With PBEsol+D3 in SIESTA, the band gap and electron affinity were calculated for 6 films with (010) faces. The results are listed in the table. For the structures, an earlier relaxation with r2SCAN was used.

| crystal | crystal structure | film | band gap (eV) | electron affinity (eV) |
|---|---|---|---|---|
| LaAsTe(010) | Pnma | 8.3 Å | 0.685 | 3.39 |
| GaIn4Sb3As2(010) | Cm | 4.4 Å | 1.329 | 3.55 |
| Mg3ZnCd2Te6(010) | Cm | 20.4 Å | 1.725 | 3.72 |
| Al2PN(010) | Cm | 5.2 Å | 1.610 | 3.77 |
| La3SiI5(010) | P-1 | 8.7 Å | 0.556 | 3.47 |
| Zn5HgTe6(010) | Cm | 6.5 Å | 1.680 | 3.55 |

A tendency is seen between electron affinity and band gap. Where the electron affinity is larger, the band gap is mostly larger too. One exception is Al2PN(010) compared with Mg3ZnCd2Te6(010): Al2PN(010) has the larger electron affinity of the two (3.77 eV against 3.72 eV), yet its band gap is smaller (1.610 eV against 1.725 eV).